## Crystals that contain gallium: basal-plane Drude plasma energy and phonon-limited resistivity at 300 K

The table below lists the basal-plane Drude plasma energy and phonon-limited resistivity at 300 K of 14 crystals that contain gallium, all calculated with r2SCAN in the unnamed code.

```
crystal	basal-plane Drude plasma energy (eV)	resistivity from phonons at 300 K (μΩ cm)
LaAlGa (P-6m2)	4.0	42.62
Ga4CuIr (I422)	6.1	38.22
AlGa2AsN2 (P3m1)	2.8	37.52
BaMgGa3 (I-4m2)	4.4	33.56
Zr2GaSb3 (P-4m2)	4.6	31.36
LaGa3Pt (I4mm)	4.9	26.85
BaGa3Pt (I4mm)	5.5	24.99
Ti2GaMo (P4/mmm)	4.6	24.91
GaMo2C (R3m)	5.8	18.58
GaAg (WC type)	7.8	12.28
Li3Ga2 (R-3m)	5.9	12.27
TiGa3 (I4/mmm)	5.0	11.98
AlGaRu2 (P4/mmm)	7.4	8.68
AlGaNi2 (P4/mmm)	7.4	7.55
```

The phonon-limited resistivity at 300 K and the basal-plane Drude plasma energy tend to move in opposite directions here. Where the phonon-limited resistivity at 300 K is higher, the basal-plane Drude plasma energy is usually lower. One exception is Ga4CuIr compared with Ti2GaMo: the phonon-limited resistivity at 300 K of Ga4CuIr is higher (38.22 μΩ cm against 24.91 μΩ cm), but its basal-plane Drude plasma energy is higher, at 6.1 eV against 4.6 eV. With 38.22 μΩ cm and 37.52 μΩ cm, Ga4CuIr and AlGa2AsN2 are almost level in phonon-limited resistivity at 300 K. Their basal-plane Drude plasma energy is another matter: 6.1 eV against 2.8 eV.